### The calculated density, band gap and volume per atom of a set of crystals that contain bromine

Using vdW-DF in SIESTA, we calculated the density, band gap and volume per atom of 10 crystals that contain bromine, and the results are collected in the table below. The mean atomic mass in the table is not a calculated result, but follows directly from each formula.

```
crystal                mean atomic mass (u)  density (g/cm³)  band gap (eV)  volume per atom (Å³)
CsKBrNO8 (I-4m2)                         33            3.077           0.00                17.717
RbKBrNO8 (I-4m2)                         29            2.851           0.00                16.815
CsRb3I2Br2 (I4/mmm)                     100            3.420           3.89                48.734
MoSBr (F-43m)                            69            5.152           0.84                22.340
HgBr2 (R-3m)                            120            6.386           1.85                31.238
CsK3I2Br2 (I4/mmm)                       83            3.026           3.90                45.536
CsRbK2I2Br2 (I-4m2)                      89            3.168           3.92                46.536
Rb2SnBr6 (Fm-3m)                         85            3.973           0.80                35.718
CsRbK2Br2N2O16 (C222)                    31            2.967           0.00                17.264
CsRb2KI2Br2 (I-4m2)                      95            3.288           3.88                47.768
```

A higher density tends to go with a higher mean atomic mass in this table. One pair that breaks the pattern is MoSBr and CsRbK2I2Br2. Although MoSBr has a higher density (5.152 g/cm³, compared with 3.168 g/cm³ for CsRbK2I2Br2), its mean atomic mass is lower (69 u, compared with 89 u). One might expect the crystal with heavier atoms to be denser, but CsRbK2I2Br2 is less dense than MoSBr. Its atoms occupy 46.536 Å³ each, against 22.340 Å³, and since density is mass per volume, that difference decides the matter. The density of CsK3I2Br2 (3.026 g/cm³) is close to that of CsRbK2Br2N2O16 (2.967 g/cm³), but the mean atomic mass is not: 83 u for CsK3I2Br2, 31 u for CsRbK2Br2N2O16.